Debye temperature, shear modulus, c-axis Drude plasma energy and bulk modulus of selected crystals of three elements

Using VASP at the PBEsol level, the Debye temperature, shear modulus, c-axis Drude plasma energy and bulk modulus were obtained for 13 crystals of three elements. They are listed below.

| crystal | structure | elastic Debye temperature (K) | shear modulus (GPa) | c-axis Drude plasma energy (eV) | bulk modulus (GPa) |
|---|---|---|---|---|---|
| AgSbTe2 | R-3m | 189.8 | 21.64 | 4.07 | 61.0 |
| CoAuSn2 | P-3m1 | 263.4 | 47.91 | 3.73 | 120.2 |
| InAgAu2 | I-4m2 | 175.7 | 26.63 | 6.81 | 127.9 |
| TaAl3Rh2 | P4mm | 392.5 | 73.71 | 2.96 | 180.4 |
| CoNiSi4 | P4/mmm | 579.7 | 82.93 | 5.41 | 183.3 |
| AlCuPt2 | I-4m2 | 248.8 | 45.28 | 7.27 | 214.2 |
| CoNiSi2 | P4/mmm | 395.1 | 45.02 | 5.06 | 216.2 |
| Ti2TaRu3 | P4/mmm | 414.2 | 101.51 | 3.70 | 245.4 |
| TiWN | R3m | 407.0 | 87.90 | 4.71 | 273.5 |
| Ti3C2N | I4/mmm | 974.0 | 206.90 | 5.32 | 278.9 |
| Ti2CN | P4/mmm | 977.3 | 210.27 | 6.13 | 285.7 |
| VWC2 | P-3m1 | 692.0 | 220.78 | 4.98 | 345.5 |
| Ta2MoN3 | P-6m2 | 597.2 | 206.14 | 3.23 | 364.5 |

The extremes of c-axis Drude plasma energy are AlCuPt2 with 7.27 eV and TaAl3Rh2 with 2.96 eV. No consistent trend connects the shear modulus with the c-axis Drude plasma energy in the table.